Computed volume per atom, formation energy, density and density of states near the Fermi level for crystals of space group C2/m that contain nitrogen

The table we put together listed the volume per atom, formation energy, density and density of states near the Fermi level of 17 crystals of space group C2/m that contain nitrogen, all calculated with PBEsol in VASP.

| crystal | volume per atom (Å³) | formation energy (eV/atom) | density (g/cm³) | DOS within 0.2 eV of the Fermi level (states/eV per atom) |
|---|---|---|---|---|
| NbMo3N4 | 10.0 | -0.79 | 9.1 | 0.477 |
| ScBN2 | 9.0 | -1.23 | 3.8 | 0.122 |
| Ta6CN2 | 13.4 | -0.87 | 15.6 | 0.382 |
| Zr3Ti2N5 | 10.9 | -1.91 | 6.7 | 0.382 |
| HfTa3N4 | 10.9 | -1.24 | 14.8 | 0.308 |
| TaMo3N4 | 10.0 | -0.77 | 10.9 | 0.466 |
| La5SbN4 | 21.9 | -1.28 | 6.6 | 0.190 |
| Ta2Nb2VN5 | 10.2 | -1.16 | 10.9 | 0.466 |
| ZrHf3N4 | 11.4 | -1.98 | 12.4 | 0.304 |
| Zr4HfN5 | 11.7 | -1.98 | 8.7 | 0.323 |
| Hf3Ta2N5 | 11.0 | -1.64 | 14.6 | 0.313 |
| Ta2Nb2CrN5 | 10.2 | -1.04 | 10.9 | 0.408 |
| Nb5C2N3 | 10.7 | -1.01 | 8.2 | 0.422 |
| Ta2V2CN3 | 9.6 | -1.07 | 11.2 | 0.442 |
| TaNb4N5 | 10.5 | -1.20 | 9.8 | 0.408 |
| Ta2Cr2CN3 | 9.3 | -0.73 | 11.5 | 0.373 |
| Hf2Nb3C2N3 | 11.1 | -1.26 | 10.5 | 0.369 |

Between formation energy and density we found no clear relation in this table. The highest density in the table belonged to Ta6CN2 (15.6 g/cm³), and the lowest density belonged to ScBN2 (3.8 g/cm³). Calculations like these did not tell us whether all of these crystals can be made, and some of them exist only on paper.